Table of change in volume per atom and distance to the site's neighbours for gallium-doped crystals

For 11 gallium-doped crystals I ran PBEsol calculations in VASP 6.6.1 to get the change in volume per atom and distance to the site's neighbours. The values are in the table.

```json
[
  {"crystal": "SiGeO4", "crystal structure": "I-4", "defect": "Ga-doped, cell of 30 atoms", "change in volume (%)": 2.3, "mean distance to neighbours (Å)": 1.8200},
  {"crystal": "GeO2", "crystal structure": "I4_1/amd", "defect": "Ga-doped, cell of 30 atoms", "change in volume (%)": 0.7, "mean distance to neighbours (Å)": 1.9548},
  {"crystal": "Cd3HgSeS3", "crystal structure": "R3m", "defect": "Ga-doped, cell of 32 atoms", "change in volume (%)": -0.6, "mean distance to neighbours (Å)": 2.3828},
  {"crystal": "Zn5SeS4", "crystal structure": "R3m", "defect": "Ga-doped, cell of 40 atoms", "change in volume (%)": 1.2, "mean distance to neighbours (Å)": 2.4613},
  {"crystal": "TiFe2Sn", "crystal structure": "Heusler", "defect": "Ga-doped, cell of 32 atoms", "change in volume (%)": -1.3, "mean distance to neighbours (Å)": 2.5194},
  {"crystal": "HfZnCu2Se4", "crystal structure": "I-4", "defect": "Ga-doped, cell of 32 atoms", "change in volume (%)": 0.6, "mean distance to neighbours (Å)": 2.5207},
  {"crystal": "Al2NiRu", "crystal structure": "Heusler", "defect": "Ga-doped, cell of 32 atoms", "change in volume (%)": 0.1, "mean distance to neighbours (Å)": 2.5286},
  {"crystal": "ScNi2Sb", "crystal structure": "Heusler", "defect": "Ga-doped, cell of 32 atoms", "change in volume (%)": -1.1, "mean distance to neighbours (Å)": 2.5713},
  {"crystal": "Al3Ni2Cu", "crystal structure": "P4mm", "defect": "Ga-doped, cell of 24 atoms", "change in volume (%)": 2.6, "mean distance to neighbours (Å)": 2.8194},
  {"crystal": "Al4Ag3", "crystal structure": "R3m", "defect": "Ga-doped, cell of 28 atoms", "change in volume (%)": 0.1, "mean distance to neighbours (Å)": 2.8512},
  {"crystal": "LiSb", "crystal structure": "P4/mmm", "defect": "Ga-doped, cell of 32 atoms", "change in volume (%)": 1.0, "mean distance to neighbours (Å)": 3.1254}
]
```

Ga-doped Al3Ni2Cu has the largest change in volume per atom in the table (2.6 %), and Ga-doped TiFe2Sn has the smallest change in volume per atom (-1.3 %). Sorting by the distance to the site's neighbours does not bring the change in volume per atom into any recognisable order.